## Results for crystals of space group P4/mmm: mean nearest-neighbour distance and density

Listed below are 9 crystals of space group P4/mmm with their mean nearest-neighbour distance and density, as obtained from r2SCAN+SOC calculations in the unnamed code. The column for the mean atomic mass is derived from the chemical formula of each crystal.

```
crystal    mean nearest-neighbour distance (Å)  density (g/cm³)  mean atomic mass (u)
RuPb2                                   2.8628           11.854                   172
LiBi                                    3.1848            7.441                   108
SnPbSe2                                 3.0479            7.093                   121
NbAl6W                                  2.7008            5.947                    55
AlInSe2                                 2.8224            5.425                    75
BaCaTi2O6                               2.1207            5.071                    37
HfSF2                                   2.1537            5.001                    62
ZrSF2                                   2.1751            3.150                    40
TiSF2                                   2.0366            2.799                    29
```

For most crystals in the table, a higher mean atomic mass is accompanied by a larger mean nearest-neighbour distance. An exception to this tendency is RuPb2: its mean atomic mass is higher than that of LiBi (172 u against 108 u), yet its mean nearest-neighbour distance is smaller (2.8628 Å against 3.1848 Å). The largest mean nearest-neighbour distance in the table is found for LiBi (3.1848 Å), the smallest for TiSF2 (2.0366 Å).